## Density, density of states near the Fermi level and volume per atom of crystals of space group I4/mcm

The table lists the density, density of states near the Fermi level and volume per atom of 6 crystals of space group I4/mcm, calculated with revTPSS in VASP 6.6.1.

| crystal | density (g/cm³) | DOS within 0.2 eV of the Fermi level (states/eV per atom) | volume per atom (Å³) |
|---|---|---|---|
| MnSi2 | 5.059 | 0.566 | 12.16 |
| Ti2Rh | 6.851 | 1.742 | 16.05 |
| MnGe2 | 7.799 | 0.511 | 14.21 |
| Zr2Rh | 8.139 | 1.393 | 19.41 |
| RhPb2 | 13.375 | 0.495 | 21.41 |
| Hf2Rh | 13.483 | 1.352 | 18.88 |

RhPb2 shows the largest volume per atom, 21.41 Å³. At the other end, MnSi2 has the smallest volume per atom, 12.16 Å³. On the whole, the volume per atom and the density rise together, with a larger volume per atom mostly matching a higher density. Ti2Rh and MnGe2 run against this tendency. Ti2Rh has the larger volume per atom of the two (16.05 Å³ against 14.21 Å³), yet its density is lower (6.851 g/cm³ against 7.799 g/cm³). Density is obtained as the mean atomic mass over the volume per atom. For masses in u and volumes in Å³, the conversion factor to g/cm³ is 1.6605. Moving one element down its group gives the series Ti2Rh 16.05 Å³, Zr2Rh 19.41 Å³, Hf2Rh 18.88 Å³, and the volume per atom shows no steady trend.